Calculations with r2SCAN+rVV10 in the unnamed code provide the change in volume per atom, distance to the site's neighbours, substitution energy and maximum gap near the Fermi level of the 7 point defects in crystals that contain antimony compiled below.

| crystal | crystal structure | defect | change in volume (%) | mean distance to neighbours (Å) | substitution energy (eV) | max. gap near the Fermi level (eV) |
|---|---|---|---|---|---|---|
| Sb2TeSe2 | R3m | Ge-doped, cell of 35 atoms | -1.5 | 2.8490 | 0.51 | 0.61 |
| GeSb2Te4 | R3m | In-doped, cell of 28 atoms | -0.9 | 3.0363 | -0.70 | 0.28 |
| Ge2Sb4Te7Se | Cm | Sn-doped, cell of 28 atoms | -0.7 | 3.0721 | -0.34 | 0.25 |
| Sb2Te3 | R-3m | Li-doped, cell of 35 atoms | -1.9 | 3.0238 | -0.99 | 0.52 |
| Sb2S3 | Pnma | W-doped, cell of 40 atoms | -0.9 | 2.4491 | 1.12 | 0.47 |
| Sb2Te2Se | R-3m | Bi-doped, cell of 35 atoms | 0.5 | 3.0465 | -0.36 | 0.23 |
| Bi3SbTe5Se | Cm | Ge-doped, cell of 40 atoms | -1.3 | 3.0026 | 0.54 | 0.47 |

- For the majority of entries, a larger maximum gap near the Fermi level is accompanied by a smaller change in volume per atom.
- Ge-doped Sb2TeSe2 and Li-doped Sb2Te3 run counter to this trend. The maximum gap near the Fermi level is 0.61 eV for Ge-doped Sb2TeSe2 and 0.52 eV for Li-doped Sb2Te3, whereas the change in volume per atom is -1.5 % and -1.9 %, so that the change in volume per atom of Ge-doped Sb2TeSe2 is larger despite its larger maximum gap near the Fermi level.
- Among the entries, the largest maximum gap near the Fermi level belongs to Ge-doped Sb2TeSe2, at 0.61 eV, and the smallest to Bi-doped Sb2Te2Se, at 0.23 eV.

The energies given are for neutral defects, where atoms are exchanged with the pure elements.